This table covers 13 zinc vacancies. For each crystal it gives maximum gap near the Fermi level and maximum atomic spin moment. The values come from PBEsol calculations run in Quantum ESPRESSO 7.5.

```json
[
  {"crystal": "CaZnF4", "crystal structure": "I4_1/a", "defect": "Zn vacancy, cell of 23 atoms", "max. gap near the Fermi level (eV)": 5.78, "max. spin moment of an atom (μB)": 0.184},
  {"crystal": "ZnAl2O4", "crystal structure": "spinel", "defect": "Zn vacancy, cell of 27 atoms", "max. gap near the Fermi level (eV)": 3.90, "max. spin moment of an atom (μB)": 0.362},
  {"crystal": "LiNbZnO4", "crystal structure": "P4_122", "defect": "Zn vacancy, cell of 27 atoms", "max. gap near the Fermi level (eV)": 3.37, "max. spin moment of an atom (μB)": 0.256},
  {"crystal": "Zn2SiO4", "crystal structure": "I-42d", "defect": "Zn vacancy, cell of 27 atoms", "max. gap near the Fermi level (eV)": 2.91, "max. spin moment of an atom (μB)": 0.181},
  {"crystal": "V2ZnO6", "crystal structure": "C2", "defect": "Zn vacancy, cell of 35 atoms", "max. gap near the Fermi level (eV)": 2.55, "max. spin moment of an atom (μB)": 0.181},
  {"crystal": "ZnCdGe2O6", "crystal structure": "R3", "defect": "Zn vacancy, cell of 39 atoms", "max. gap near the Fermi level (eV)": 2.12, "max. spin moment of an atom (μB)": 0.123},
  {"crystal": "Zn2GeO4", "crystal structure": "I-42d", "defect": "Zn vacancy, cell of 27 atoms", "max. gap near the Fermi level (eV)": 2.08, "max. spin moment of an atom (μB)": 0.209},
  {"crystal": "MgZnO2", "crystal structure": "P-4m2", "defect": "Zn vacancy, cell of 31 atoms", "max. gap near the Fermi level (eV)": 2.08, "max. spin moment of an atom (μB)": 0.274},
  {"crystal": "MgZn2O3", "crystal structure": "C2/m", "defect": "Zn vacancy (site 2 of 2), cell of 23 atoms", "max. gap near the Fermi level (eV)": 1.91, "max. spin moment of an atom (μB)": 0.177},
  {"crystal": "Mg2Zn3O5", "crystal structure": "Imm2", "defect": "Zn vacancy (site 1 of 2), cell of 29 atoms", "max. gap near the Fermi level (eV)": 1.80, "max. spin moment of an atom (μB)": 0.288},
  {"crystal": "MgZn4O5", "crystal structure": "Cm", "defect": "Zn vacancy (site 3 of 4), cell of 29 atoms", "max. gap near the Fermi level (eV)": 1.34, "max. spin moment of an atom (μB)": 0.223},
  {"crystal": "MgZn3O4", "crystal structure": "I-42m", "defect": "Zn vacancy (site 2 of 2), cell of 31 atoms", "max. gap near the Fermi level (eV)": 1.30, "max. spin moment of an atom (μB)": 0.337},
  {"crystal": "ZnSnO3", "crystal structure": "R32", "defect": "Zn vacancy, cell of 39 atoms", "max. gap near the Fermi level (eV)": 1.20, "max. spin moment of an atom (μB)": 0.215}
]
```

Of all crystals in the table, the Zn vacancy in CaZnF4 has the largest maximum gap near the Fermi level, with 5.78 eV. The Zn vacancy in ZnSnO3 has the smallest, with 1.20 eV. The maximum gap near the Fermi level does not follow the maximum atomic spin moment in any clear way here. The maximum atomic spin moment is almost equal for the Zn vacancy in CaZnF4 (0.184 μB) and the Zn vacancy in V2ZnO6 (0.181 μB). The maximum gap near the Fermi level, however, is 5.78 eV for the first and 2.55 eV for the second. Consider the 5 crystals that contain magnesium. Their maximum gap near the Fermi level averages 1.69 eV. The remaining crystals average 2.99 eV.